**Lattice parameter a, basal-plane lattice thermal conductivity at 300 K and band gap in a set of crystals of space group P6_3/mmc**

Each row is one of 13 crystals of space group P6_3/mmc. The lattice parameter a, basal-plane lattice thermal conductivity at 300 K and band gap come from calculations with PBEsol. The program was Quantum ESPRESSO.

```
crystal   a (Å)  basal-plane lattice thermal conductivity at 300 K (W/(m K))  band gap (eV)
MoN2     2.8885                                                          119           1.08
LiNbO2   2.8917                                                           30           1.67
MgMoN2   2.8966                                                           70           0.73
GaCuO2   2.9713                                                           20           0.95
GaAgO2   2.9869                                                           20           0.70
ScAgO2   3.1893                                                           17           2.21
GaInO3   3.3273                                                           21           1.52
NaNbS2   3.3746                                                           19           0.59
YAgO2    3.4858                                                           11           2.60
YCuO2    3.5117                                                           16           2.66
NaNbSe2  3.5150                                                           11           0.47
ScN      3.6904                                                           52           0.34
Li3P     4.2016                                                            3           0.60
```

- The highest basal-plane lattice thermal conductivity at 300 K belongs to MoN2, with 119 W/(m K). The lowest basal-plane lattice thermal conductivity at 300 K belongs to Li3P, with 3 W/(m K).
- Here lattice parameter a and basal-plane lattice thermal conductivity at 300 K mostly move in opposite directions. A larger lattice parameter a usually comes with a lower basal-plane lattice thermal conductivity at 300 K.
- Compare ScN and ScAgO2. ScN has the larger lattice parameter a, 3.6904 Å against 3.1893 Å. But its basal-plane lattice thermal conductivity at 300 K, 52 W/(m K), is higher than the 17 W/(m K) of ScAgO2.